Below are the effective electron mass and density of 7 crystals of space group I4/mmm that contain sulfur. They were calculated with the unnamed code, using r2SCAN. Mean atomic masses were taken from the formulas and did not come from the calculations.

```
crystal     electron mass (mₑ)  density (g/cm³)  mean atomic mass (u)
Mg3Zn2S5                  0.61            3.542                 36.40
CaS2                      0.59            2.376                 34.73
LiAgS                     0.37            3.592                 48.96
SrCu2S2                   0.34            5.201                 55.77
Pb8Te4SeS3                0.18            7.744                146.45
Pb3SeS2                   0.17            7.662                127.45
Pb8Te4Se3S                0.17            7.901                152.31
```

A higher density generally went together with a smaller effective electron mass. One exception was Mg3Zn2S5: its density was higher than that of CaS2 (3.542 g/cm³ against 2.376 g/cm³), yet its effective electron mass was larger (0.61 mₑ against 0.59 mₑ).